## Calculated values of elastic constant C44 and elastic constant C12 across crystals of four elements

Using PBEsol as implemented in VASP, we computed the elastic constant C44 and elastic constant C12 of 8 crystals of four elements. The table below summarizes these values.

```json
[
  {"crystal": "Na2Zn2SeC (P4mm)", "C44 (GPa)": 12.1, "C12 (GPa)": 36.33},
  {"crystal": "Al2Ga2SbAs3 (P3m1)", "C44 (GPa)": 29.2, "C12 (GPa)": 46.69},
  {"crystal": "In3AgP2Te2 (P-4m2)", "C44 (GPa)": 24.8, "C12 (GPa)": 31.79},
  {"crystal": "Li2CdSnS4 (I-42m)", "C44 (GPa)": 20.0, "C12 (GPa)": 41.63},
  {"crystal": "Al5CuRuW (P4/mmm)", "C44 (GPa)": 110.3, "C12 (GPa)": 142.12},
  {"crystal": "Ba2TaVO6 (P4/mmm)", "C44 (GPa)": 106.7, "C12 (GPa)": 114.01},
  {"crystal": "NaTiCuN2 (P-4m2)", "C44 (GPa)": 14.8, "C12 (GPa)": 103.25},
  {"crystal": "Na2NbVO6 (Fm-3m)", "C44 (GPa)": 83.4, "C12 (GPa)": 114.13}
]
```

As a rule, though not without exceptions, a higher elastic constant C44 goes along with a higher elastic constant C12 in this set. An exception is In3AgP2Te2: its elastic constant C44 is higher than that of NaTiCuN2 (24.8 GPa against 14.8 GPa), yet its elastic constant C12 is lower (31.79 GPa against 103.25 GPa).